### Bulk modulus, transverse speed of sound, volume per atom and Young's modulus computed for a set of crystals that contain carbon

The table lists 10 crystals that contain carbon with their bulk modulus, transverse speed of sound, volume per atom and Young's modulus. We calculated these values with LDA, using CP2K 2026.2.

| crystal | structure | bulk modulus (GPa) | transverse speed of sound (km/s) | volume per atom (Å³) | Young's modulus (GPa) |
|---|---|---|---|---|---|
| SiC7 | P-43m | 361.9 | 10.2 | 6.66 | 821.1 |
| GeC3 | P-4m2 | 282.2 | 6.9 | 8.26 | 593.7 |
| Cu2C | antifluorite | 219.6 | 3.1 | 9.71 | 203.7 |
| GeC | zinc blende | 197.4 | 5.2 | 11.43 | 394.1 |
| Si5C3 | P-43m | 172.1 | 6.5 | 12.15 | 307.0 |
| Ge5C3 | P-43m | 146.4 | 4.3 | 13.71 | 271.0 |
| GeSn5C6 | P31m | 153.2 | 4.0 | 14.53 | 276.2 |
| SnC | wurtzite | 145.8 | 3.9 | 15.21 | 259.2 |
| Si6SnC | Pm | 103.3 | 4.5 | 18.26 | 168.1 |
| Sn5C3 | P-43m | 98.4 | 2.8 | 19.07 | 133.9 |

We observe an inverse trend between the volume per atom and the bulk modulus. Exceptions may occur. An exception appears for GeSn5C6 and Ge5C3. Their volumes per atom are 14.53 Å³ and 13.71 Å³, so the volume per atom of GeSn5C6 is larger. Their bulk moduli are 153.2 GPa and 146.4 GPa, so the bulk modulus of GeSn5C6 is higher. The bulk modulus decreases monotonically in Si5C3 172.1 GPa, Ge5C3 146.4 GPa, Sn5C3 98.4 GPa, where one element goes down its group.

Measured volumes are usually slightly larger than those from LDA. The calculated densities are thus slightly too high.